**A survey of bulk modulus, mean nearest-neighbour distance, longitudinal speed of sound and Debye temperature in crystals that contain silicon**

For 10 crystals that contain silicon we collect here the bulk modulus, mean nearest-neighbour distance, longitudinal speed of sound and Debye temperature, obtained from calculations with SevenNet-l3i5 in SevenNet.

| crystal | structure | bulk modulus (GPa) | mean nearest-neighbour distance (Å) | longitudinal speed of sound (km/s) | elastic Debye temperature (K) |
|---|---|---|---|---|---|
| Mg2ZnSiO5 | Cmme | 142.53 | 1.8158 | 7.753 | 616.68 |
| SiCO4 | Cc | 44.78 | 1.4210 | 6.412 | 621.51 |
| V6NiSi | Pm-3 | 182.79 | 2.3929 | 6.354 | 424.32 |
| Nb3Si | Pm-3n | 190.18 | 2.6415 | 6.327 | 432.42 |
| Lu2Si2O7 | C2/m | 151.84 | 1.7447 | 6.251 | 469.18 |
| TiV3CoPd3Si4 | Pm | 182.43 | 2.4073 | 6.112 | 399.09 |
| HfIn2SiO7 | Cm | 111.64 | 1.8466 | 5.279 | 360.14 |
| InFe6Si | R-3m | 160.12 | 2.3976 | 5.051 | 290.60 |
| Ta3Co3SiGe2 | P-6 | 186.82 | 2.4412 | 4.678 | 296.32 |
| Si2Ge2PbC | Imm2 | 63.14 | 2.1239 | 4.033 | 239.82 |

As a rule, crystals with a higher bulk modulus also tend to have a larger mean nearest-neighbour distance, though the tendency is not strict. Compare Lu2Si2O7 with Si2Ge2PbC. Although Lu2Si2O7 has the higher bulk modulus (151.84 GPa versus 63.14 GPa), its mean nearest-neighbour distance of 1.7447 Å is smaller than that of Si2Ge2PbC, which is 2.1239 Å.

The bulk modulus is highest for Nb3Si (190.18 GPa) and lowest for SiCO4 (44.78 GPa). If we separate out the 4 crystals that contain oxygen, their mean bulk modulus comes to 112.70 GPa, while the rest average 160.91 GPa.